## Computed values for crystals that contain nitrogen: band gap and Debye temperature

I calculated the band gap and Debye temperature of 6 crystals that contain nitrogen with PBEsol, using Quantum ESPRESSO, and put the results in the table below.

| crystal | structure | band gap (eV) | elastic Debye temperature (K) |
|---|---|---|---|
| Sc3GaN4 | I4/mmm | 0.463 | 806 |
| CoN | zinc blende | 0.000 | 463 |
| NbN | I4_1md | 0.245 | 818 |
| Sc3AlN4 | Cmmm | 0.173 | 917 |
| FeN | zinc blende | 0.000 | 566 |
| Zr4PN3 | Pm-3m | 0.000 | 613 |

As a rough trend, the entries with a higher Debye temperature also have a larger band gap. It doesn't hold for every pair. For Sc3AlN4 I get a Debye temperature of 917 K and a band gap of 0.173 eV, for Sc3GaN4 a Debye temperature of 806 K and a band gap of 0.463 eV, so Sc3AlN4 has the higher Debye temperature but its band gap is smaller. With a Debye temperature of 806 K for Sc3GaN4 and 818 K for NbN, the two are close, yet the band gap comes out at 0.463 eV and 0.245 eV.

Band gaps calculated with PBEsol are usually smaller than measured ones.